# Volume per atom, density and maximum atomic spin moment computed for crystals that contain ruthenium

Below are volume per atom, density and maximum atomic spin moment of 7 crystals that contain ruthenium. All values were calculated in VASP with PBEsol.

```
crystal        structure  volume per atom (Å³)  density (g/cm³)  max. spin moment of an atom (μB)
CoRu5              P-3m1                  12.9             12.1                             1.089
Co2CuRu             C2/m                  11.4             10.3                             1.153
Fe2Co2NiRu          I4mm                  11.1              9.7                             2.435
Ti3Ru5             Im-3m                  14.0              9.6                             0.851
Sc2TaNbFe2Ru2       P4mm                  14.9              9.4                             0.258
ZrRuPb2O6            R3m                  13.2              8.9                             1.362
KLaRuSnO6          F-43m                  12.6              6.5                             1.340
```

In most cases a crystal with a larger maximum atomic spin moment has a smaller volume per atom. ZrRuPb2O6 is an exception: its maximum atomic spin moment is larger than that of Co2CuRu (1.362 μB against 1.153 μB), yet its volume per atom is larger (13.2 Å³ against 11.4 Å³). Fe2Co2NiRu has the largest maximum atomic spin moment (2.435 μB), Sc2TaNbFe2Ru2 the smallest maximum atomic spin moment (0.258 μB). Averaged over the 3 crystals that contain cobalt, the maximum atomic spin moment is 1.559 μB. Over the others it is 0.953 μB.